For 12 crystals that contain silicon, the minimum direct gaps were calculated with Quantum ESPRESSO at the PBE+D3(BJ) level and are given in the table. Before the calculations, the structures were relaxed using PBEsol. The mean atomic mass is not a result of the calculations. It follows directly from the chemical formula.

```
crystal           minimum direct gap (eV)  mean atomic mass (u)
SiO2 (P6_3/mmc)                       5.4                    20
MgSiN2 (Pna2_1)                       4.6                    20
Li4SiGeO6 (Cm)                        4.6                    19
SiGeO4 (P-42_1m)                      3.0                    27
K2Si4O9 (P-1)                         4.7                    22
Si2SnO6 (C222)                        3.4                    30
SiO2 (Cc)                             5.6                    20
Si3N4 (Fd-3m)                         3.4                    20
SnSiO4 (C222_1)                       3.1                    35
SiGeS4 (I-4)                          2.6                    38
SiSnS4 (I-4)                          2.2                    46
Si3N4 (I-43d)                         4.3                    20
```

There is a tendency for the minimum direct gap to be smaller in crystals whose mean atomic mass is higher. This does not hold for K2Si4O9 and Si3N4 (Fd-3m): K2Si4O9 has the higher mean atomic mass of the two, 22 u compared with 20 u, while its minimum direct gap of 4.7 eV is larger than the 3.4 eV of Si3N4 (Fd-3m). Separating the 3 crystals that contain tin from the others gives mean minimum direct gaps of 2.9 eV and 4.2 eV, respectively. The minimum direct gap is largest for SiO2 (Cc) (5.6 eV) and smallest for SiSnS4 (2.2 eV).